### Table of mean nearest-neighbour distance and work function for films with (11-20) faces

For 20 films with (11-20) faces, the mean nearest-neighbour distance and work function were computed with PBEsol using Quantum ESPRESSO, and the results are collected in the following table.

```
crystal	crystal structure	film	mean nearest-neighbour distance (Å)	work function (eV)
YSc2(11-20)	R-3m	8.4 Å	3.14	3.09
TaN(11-20)	WC type	5.8 Å	2.10	4.43
TaNb2N3(11-20)	–	9 Å, Ta at the surface	2.14	4.54
Bi(11-20)	R-3m	13.6 Å	3.04	4.03
NiAs(11-20)	–	7 Å, Ni at the surface	2.33	4.98
MoN(11-20)	WC type	8.5 Å	2.10	4.40
AgPt(11-20)	R-3m	6.9 Å	2.68	4.56
VCoNiSi3(11-20)	R3m	7.6 Å	2.27	4.71
TaNbC(11-20)	P3m1	4.7 Å	2.09	3.58
NbMoN2(11-20)	P-6m2	5.9 Å	2.06	4.05
Ni2Pd(11-20)	P-3m1	6.5 Å	2.41	4.69
Ti2AlN(11-20)	P6_3/mmc	5.9 Å	2.16	3.36
MoP(11-20)	P6_3/mmc	6.4 Å	2.36	4.61
FeNi(11-20)	R-3m	3.7 Å	2.36	4.39
WP(11-20)	WC type	9.6 Å	2.42	4.79
In2AsP(11-20)	R-3m	7.8 Å	2.64	4.78
YTaBe2Si2(11-20)	P-3m1	7.4 Å	2.35	4.24
ZrTi2WC4(11-20)	R-3m	6.2 Å	2.05	3.70
PdTeSe(11-20)	P3m1	5.9 Å	2.52	4.97
Pb4SeS3(11-20)	R-3m	10.5 Å	2.84	4.38
```

No tendency linking the mean nearest-neighbour distance to the work function could be identified from these data.